# Crystals that contain silicon: volume per atom and transverse speed of sound

Calculations with SevenNet-0, performed in SevenNet 0.13.0, provide the volume per atom and transverse speed of sound of 17 crystals that contain silicon, which are shown in the table.

\begin{tabular}{lrrr}
\hline
crystal & structure & volume per atom (Å³) & transverse speed of sound (km/s) \\
\hline
Au2HgSiTe3S & Cm & 29.188 & 0.703 \\
Ba3Cu3SiGe2 & R32 & 26.588 & 1.754 \\
LaAuSi & I4\_1md & 23.509 & 1.556 \\
Si3Ge2SnC2 & Pm & 16.572 & 2.817 \\
ScIrSi3 & I4mm & 16.140 & 1.839 \\
CoNi2RuSi8 & Cm & 13.685 & 1.607 \\
Hf3Co4Ni2Si6 & F222 & 13.486 & 2.336 \\
LuYSi2O7 & C2 & 13.052 & 3.457 \\
VNiRu2Si2 & Pmc2\_1 & 12.756 & 2.329 \\
Mn2SiGe & P2\_1 & 12.392 & 2.722 \\
Ni8Si7Ge & Pm & 12.368 & 2.444 \\
Hf2SiSnO8 & I-4m2 & 12.169 & 2.927 \\
ScInSi2O7 & C2/m & 12.137 & 3.877 \\
CoNiRu2Si4 & Cmmm & 12.036 & 2.033 \\
Mg4SiGeO8 & P3m1 & 11.085 & 3.989 \\
SiGeSn2O8 & Cmm2 & 10.655 & 4.170 \\
Al2Ga2SiO8 & C2/m & 10.216 & 4.546 \\
\hline
\end{tabular}

- The largest volume per atom in the table belongs to Au2HgSiTe3S (29.188 Å³), while Al2Ga2SiO8 has the smallest (10.216 Å³).
- The transverse speed of sound and the volume per atom tend to move in opposite directions: most crystals with a higher transverse speed of sound have a smaller volume per atom.
- The comparison of LuYSi2O7 with CoNiRu2Si4 runs against this pattern. Although LuYSi2O7 has a higher transverse speed of sound (3.457 km/s versus 2.033 km/s), its volume per atom of 13.052 Å³ is larger than that of CoNiRu2Si4 (12.036 Å³).
- Grouping the table shows a difference in volume per atom: a mean of 11.552 Å³ for the 6 crystals that contain oxygen, and 17.156 Å³ for the rest.